Computed elastic constant C11 and lattice parameter a for crystals of space group P3m1 that contain carbon

The elastic constant C11 and lattice parameter a of the 9 crystals of space group P3m1 that contain carbon in the following table are calculated values, obtained with LDA as implemented in CP2K.

\begin{tabular}{lrr}
\hline
crystal & C11 (GPa) & a (Å) \\
\hline
SiPbC2 & 326.8 & 3.342 \\
Si3PbC4 & 410.6 & 3.197 \\
Si3Sn2C & 146.1 & 3.817 \\
SiSnC2 & 371.4 & 3.284 \\
GeC & 447.8 & 3.182 \\
Si5C & 175.2 & 3.542 \\
SiGePbC & 185.0 & 3.728 \\
SnPbCS & 171.1 & 3.578 \\
Si3C & 156.9 & 3.345 \\
\hline
\end{tabular}

In general, a larger lattice parameter a goes along with a lower elastic constant C11 in this set. SiGePbC and Si3C go against this: SiGePbC has the larger lattice parameter a of the two (3.728 Å against 3.345 Å), yet its elastic constant C11 is higher (185.0 GPa against 156.9 GPa). Similar lattice parameters a, 3.342 Å for SiPbC2 and 3.345 Å for Si3C, go here with distinctly different elastic constants C11, 326.8 GPa and 156.9 GPa.